The table lists minimum direct gap, surface energy, ionisation energy and mean nearest-neighbour distance for 13 films that contain indium. All values were calculated with r2SCAN+rVV10 in the unnamed plane-wave code.

```
crystal            crystal structure    film  minimum direct gap (eV)  surface energy (J/m²)  ionisation energy (eV)  mean nearest-neighbour distance (Å)
InTlS2(100)                   I4/mcm  11.6 Å                      1.4                  0.351                   6.081                                 2.69
LiInSe2(010)                  Pna2_1  17.1 Å                      2.2                  0.527                   6.298                                 2.53
In6SbAs2P3(10-10)               P31m  19.2 Å                      0.9                  0.647                   5.019                                 2.58
AlGaIn3P5(010)                    Cm   8.1 Å                      1.6                  0.908                   5.609                                 2.40
InCuO2(11-20)               P6_3/mmc   6.7 Å                      0.5                  1.198                   4.659                                 1.89
YSc2In2N5(010)                  Imm2   4.6 Å                      1.3                  1.230                   4.049                                 2.24
ScIn2Cu3O6(010)                 C2/m   9.8 Å                      0.8                  1.236                   4.373                                 1.89
ScAl2InO6(010)                P2_1/c   5.1 Å                      2.8                  1.255                   6.403                                 1.84
AlInO3(10-10)               P6_3/mmc   8.5 Å                      2.1                  1.343                   5.939                                 1.90
InGaZnO4(11-20)                  R3m   6.7 Å                      2.2                  1.403                   6.535                                 1.93
ScInO3(0001)                     R-3   9.5 Å                      3.5                  1.559                   6.628                                 2.06
In2O3(11-20)                    R-3c  11.0 Å                      1.1                  1.737                   6.893                                 2.10
TaInO4(001)                     P2/c  10.3 Å                      3.3                  1.746                   7.051                                 1.93
```

At the top of the range is ScInO3(0001), with the largest minimum direct gap: 3.5 eV. At the bottom is InCuO2(11-20), with 0.5 eV. Minimum direct gap and ionisation energy tend to move together. Where the minimum direct gap is larger, the ionisation energy is mostly higher. Take LiInSe2(010) and In2O3(11-20). LiInSe2(010) has the larger minimum direct gap, 2.2 eV against 1.1 eV. But its ionisation energy is lower, 6.298 eV against 6.893 eV.